## Crystals of space group P4/mbm: calculated mean nearest-neighbour distance, formation energy and density

The following table gives the mean nearest-neighbour distance, formation energy and density for 14 crystals of space group P4/mbm. These values come from r2SCAN calculations carried out in GPAW. The mean atomic mass follows from the formula alone and does not depend on the calculations.

\begin{tabular}{lrrrr}
\hline
crystal & mean nearest-neighbour distance (Å) & formation energy (eV/atom) & mean atomic mass (u) & density (g/cm³) \\
\hline
Li3Ge2 & 2.61 & -0.251 & 33.2 & 3.261 \\
KBaI3 & 3.49 & -1.974 & 111.4 & 3.343 \\
Al3Ge2 & 2.68 & 0.271 & 45.2 & 4.279 \\
YB4 & 1.90 & -0.670 & 26.4 & 4.336 \\
Ga3Ge2 & 2.68 & 0.297 & 70.9 & 6.095 \\
Li2Sn5 & 3.03 & -0.153 & 86.8 & 6.149 \\
Sr2MgWO6 & 2.05 & -2.814 & 47.9 & 6.282 \\
LuB2C2 & 1.73 & -0.525 & 44.1 & 7.564 \\
Mo3B2 & 2.19 & -0.397 & 61.9 & 9.033 \\
Li2Pb5 & 3.14 & -0.173 & 150.0 & 9.293 \\
Lu2Pd2Sn & 2.82 & -0.957 & 136.3 & 10.871 \\
Hf3Si2 & 2.63 & -0.845 & 118.3 & 10.907 \\
Hf3Ge2 & 2.70 & -0.763 & 136.1 & 12.037 \\
OsRe2B2 & 2.14 & -0.069 & 116.9 & 17.822 \\
\hline
\end{tabular}

- Crystals with a larger mean nearest-neighbour distance tend to have a higher mean atomic mass as well.
- The trend does not hold for Al3Ge2 and OsRe2B2. Although the mean nearest-neighbour distance of Al3Ge2 is larger (2.68 Å compared with 2.14 Å), its mean atomic mass is lower, at 45.2 u against 116.9 u.
- A second exception is found for Li3Ge2 and Sr2MgWO6. Li3Ge2 has the larger mean nearest-neighbour distance of the two (2.61 Å against 2.05 Å), yet its mean atomic mass is lower than that of Sr2MgWO6 (33.2 u against 47.9 u).